Density, lattice parameter a and band gap of crystals of space group P321, calculated values

We report the density, lattice parameter a and band gap of 6 crystals of space group P321. Each value was calculated with PBE, as implemented in Quantum ESPRESSO 7.5. Compared with measurement, PBE usually gives slightly larger volumes and hence slightly lower densities.

\begin{tabular}{lrrr}
\hline
crystal & density (g/cm³) & a (Å) & band gap (eV) \\
\hline
TiSiO4 & 2.0 & 5.33 & 3.567 \\
ZrSiO4 & 2.4 & 5.36 & 4.654 \\
AlCl3 & 2.5 & 6.06 & 2.478 \\
Ta3NbV2N6 & 10.5 & 5.15 & 0.000 \\
Zn3Cu7Au2 & 10.6 & 4.67 & 0.000 \\
Zn3Cu5Au4 & 12.2 & 4.85 & 0.000 \\
\hline
\end{tabular}

Crystals with a larger lattice parameter a tend to have a larger band gap as well. The trend does not hold for AlCl3 and TiSiO4. Although the lattice parameter a of AlCl3 is larger (6.06 Å compared with 5.33 Å), its band gap is smaller, at 2.478 eV against 3.567 eV. The lattice parameter a spans from 4.67 Å for Zn3Cu7Au2 to 6.06 Å for AlCl3.